Calculated densities of states near the Fermi level for crystals that contain titanium

The following 17 crystals that contain titanium were calculated with LDA in VASP 6.6.1, and the table reports their densities of states near the Fermi level. The crystal structures used here had previously been relaxed with PBE. Of the quantities listed, the mean atomic mass is the one determined by the formula and not by the calculations.

```
crystal	structure	mean atomic mass (u)	DOS within 0.2 eV of the Fermi level (states/eV per atom)
Y3Ti3Al2C2	P4mm	48.83	0.711
Ti2Nb5	C2/m	80.04	1.588
Ti2ZnPt	P4mm	89.05	0.642
TiC	rock salt	29.94	0.155
TiTaO4	Cmmm	48.80	0.658
TiAl2Ni	I4/mmm	40.13	1.089
TiCo3Ru3Mo	Pm	77.98	1.209
TiVO4	I-4m2	27.13	0.565
TiSi	Cmmm	37.98	0.601
TiCrC	P3m1	37.29	1.038
Ba2TiMoO6	Fm-3m	51.45	0.343
HfTiSi4	Amm2	56.45	0.240
ZrHfTi2N4	P2/m	52.68	0.405
TiCrN2	P4/mmm	31.97	0.541
HfTiC2	R-3m	62.59	0.155
Ti4CN3	C2/m	30.69	0.381
HfTiSi4	F222	56.45	0.350
```

Comparing the density of states near the Fermi level with the mean atomic mass across the table reveals no consistent pattern. Averaged over the 4 crystals that contain hafnium, the density of states near the Fermi level is 0.287 states/eV per atom. The remaining crystals average 0.732 states/eV per atom.